The table below lists the mean nearest-neighbour distance and density of 11 crystals of three elements, as calculated with MACE-MPA-0 in MACE. The mean atomic mass is obtained from the formula, not from the computational results.

```
crystal    structure  mean nearest-neighbour distance (Å)  density (g/cm³)  mean atomic mass (u)
SiGeO4            Pc                                1.674              2.8                 27.45
K3MoBr6        Fm-3m                                2.941              3.1                 69.27
Zr3TiN4         R-3m                                2.249              6.8                 47.20
Ga2FeCo       P4/mmm                                2.502              8.7                 63.56
NiAs2O6        P-31m                                1.892              5.5                 33.84
CuAu2Sn3    P6_3/mmc                                2.732             10.1                135.60
TaAsO4          Pnna                                1.872              6.4                 53.31
Mn2Ni3Pt3       Pmmm                                2.623             13.4                108.90
LiCdAg2      Heusler                                2.872              7.6                 83.77
Ti2TaAl6        C222                                2.722              4.9                 48.73
Si8GeSn          R3m                                2.394              3.1                 41.60
```

Among the crystals in the table, K3MoBr6 has the largest mean nearest-neighbour distance, at 2.941 Å, while SiGeO4 has the smallest, at 1.674 Å. A higher mean atomic mass is usually accompanied by a larger mean nearest-neighbour distance in this table. Not every crystal fits. TaAsO4 has a higher mean atomic mass than Si8GeSn (53.31 u against 41.60 u), but a smaller mean nearest-neighbour distance (1.872 Å against 2.394 Å).